Calculated band gap, ionisation energy and electron affinity for films with (11-20) faces

For 9 films with (11-20) faces, band gap, ionisation energy and electron affinity were calculated with LAK using VASP. The results are given below. The crystal structures were relaxed beforehand with r2SCAN.

```json
[
  {"crystal": "Si3Sn(11-20)", "crystal structure": "P3m1", "film": "6.0 Å, H-capped", "band gap (eV)": 2.6, "ionisation energy (eV)": 5.3, "electron affinity (eV)": 2.75},
  {"crystal": "KBiS2(11-20)", "crystal structure": "R-3m", "film": "8.2 Å", "band gap (eV)": 2.4, "ionisation energy (eV)": 4.6, "electron affinity (eV)": 2.17},
  {"crystal": "ScGaN2(11-20)", "crystal structure": "P3m1", "film": "10.1 Å", "band gap (eV)": 2.2, "ionisation energy (eV)": 4.5, "electron affinity (eV)": 2.27},
  {"crystal": "MgHg2S3(11-20)", "crystal structure": "P3m1", "film": "6.2 Å", "band gap (eV)": 1.9, "ionisation energy (eV)": 6.1, "electron affinity (eV)": 4.19},
  {"crystal": "AlInSbP(11-20)", "crystal structure": "P3m1", "film": "8.5 Å", "band gap (eV)": 1.8, "ionisation energy (eV)": 5.4, "electron affinity (eV)": 3.59},
  {"crystal": "ZnHgTeSe(11-20)", "crystal structure": "P3m1", "film": "6.5 Å", "band gap (eV)": 1.7, "ionisation energy (eV)": 5.7, "electron affinity (eV)": 4.01},
  {"crystal": "Al2PN(11-20)", "crystal structure": "R3m", "film": "8.7 Å", "band gap (eV)": 1.4, "ionisation energy (eV)": 5.3, "electron affinity (eV)": 3.88},
  {"crystal": "GeSnTeSe(11-20)", "crystal structure": "R3m", "film": "6.3 Å", "band gap (eV)": 0.8, "ionisation energy (eV)": 4.8, "electron affinity (eV)": 4.05},
  {"crystal": "Cs2PtC2(11-20)", "crystal structure": "P-3m1", "film": "8.6 Å", "band gap (eV)": 0.6, "ionisation energy (eV)": 2.1, "electron affinity (eV)": 1.50}
]
```

The highest ionisation energy in the table belongs to MgHg2S3(11-20) (6.1 eV), the lowest to Cs2PtC2(11-20) (2.1 eV). In general, where the ionisation energy is higher, the electron affinity is larger too. Compare AlInSbP(11-20) (ionisation energy 5.4 eV, electron affinity 3.59 eV) with GeSnTeSe(11-20) (ionisation energy 4.8 eV, electron affinity 4.05 eV). Here the crystal with the higher ionisation energy has the smaller electron affinity.